# Table: mean nearest-neighbour distance and surface energy of films with (11-20) faces

Below are 12 films with (11-20) faces. For each one, the table gives mean nearest-neighbour distance and surface energy. The values come from rigid-ion Morse calculations in LAMMPS 22 Jul 2025.

```
crystal         crystal structure    film  mean nearest-neighbour distance (Å)  surface energy (J/m²)
BaSrO2(11-20)               P-6m2   5.5 Å                                 2.51                    1.0
MgGeO3(11-20)                 R-3   4.9 Å                                 1.82                    1.8
SrCa3O4(11-20)               R-3m   6.9 Å                                 2.36                    1.3
ScAlO3(11-20)                 R3c   5.1 Å                                 1.85                    2.0
MgZnO2(11-20)                 R3m   4.9 Å                                 1.91                    1.3
LiAlO2(11-20)                R-3m   8.4 Å                                 1.86                    2.6
MgSnO3(11-20)                 R-3   5.3 Å                                 1.98                    1.8
CuScO2(11-20)            P6_3/mmc   8.1 Å                                 1.91                    1.2
Sc2O3(11-20)                  R-3  10.7 Å                                 2.05                    1.6
Al2O3(11-20)                 R-3c   7.2 Å                                 1.77                    3.0
TiZnO3(11-20)                 R3c   5.1 Å                                 1.87                    1.6
MgZn3O4(11-20)               P3m1   8.1 Å                                 1.94                    1.3
```

The largest mean nearest-neighbour distance in the table belongs to BaSrO2(11-20). The smallest belongs to Al2O3(11-20). Crystals with a higher surface energy mostly have a smaller mean nearest-neighbour distance. Sc2O3(11-20) and CuScO2(11-20) are one exception. The surface energy of Sc2O3(11-20) is higher (1.6 J/m² against 1.2 J/m²). But its mean nearest-neighbour distance is larger (2.05 Å against 1.91 Å).